For this part of the work we calculated the distance to the site's neighbours and density of states near the Fermi level of 15 point defects in crystals that contain tin, using PBEsol as implemented in the unnamed code, and the results are collected in the table below.

| crystal | crystal structure | defect | mean distance to neighbours (Å) | DOS within 0.4 eV of the Fermi level (states/eV per atom) |
|---|---|---|---|---|
| SiGe3Sn2 | P3m1 | 12.5% In | 2.60 | 0.13 |
| SiSn | R3m | 5% Sb | 2.81 | 0.14 |
| Ge2Sn | P3m1 | As-doped, cell of 24 atoms | 2.62 | 0.14 |
| Ge5Sn3 | Pm | 16.7% Ga | 2.48 | 0.16 |
| Si7Sn5 | Cm | 7.14% As | 2.68 | 0.17 |
| CuSn2Sb3 | Cc | Ga-doped, cell of 36 atoms | 2.68 | 0.19 |
| Si7Ge2SnC6 | Pm | 14.3% Fe | 1.93 | 0.21 |
| Sn4TeSe2S5 | Cm | Bi-doped, cell of 24 atoms | 2.93 | 0.23 |
| CdAg5Sn2 | Pmm2 | Hg-doped, cell of 32 atoms | 3.02 | 0.28 |
| Cu3Ag3Sn2 | Pm | 8.33% Ni | 2.78 | 0.29 |
| CuAu2Sn3 | R-3c | 12.5% In | 2.89 | 0.36 |
| NiCuPd4Sn2 | Pmmm | 12.5% Pt | 2.76 | 0.38 |
| TiFe2Sn | Heusler | 12.5% Co | 2.58 | 0.46 |
| Sn | diamond | 6.25% Fe | 2.56 | 0.50 |
| CaRu4Sn6 | I-42m | Ga-doped, cell of 33 atoms | 2.62 | 0.76 |

No consistent trend links the density of states near the Fermi level to the distance to the site's neighbours across these crystals. The density of states near the Fermi level ranges from 0.13 states/eV per atom for SiGe3Sn2 with 12.5% In up to 0.76 states/eV per atom for Ga-doped CaRu4Sn6. The density of states near the Fermi level of SiGe3Sn2 with 12.5% In and of Sn with 6.25% Fe differs clearly (0.13 states/eV per atom and 0.50 states/eV per atom) even though their distance to the site's neighbours is nearly identical (2.60 Å and 2.56 Å). For the rest of the table the mean density of states near the Fermi level is 0.34 states/eV per atom, whereas for the 4 crystals that contain germanium it is 0.16 states/eV per atom.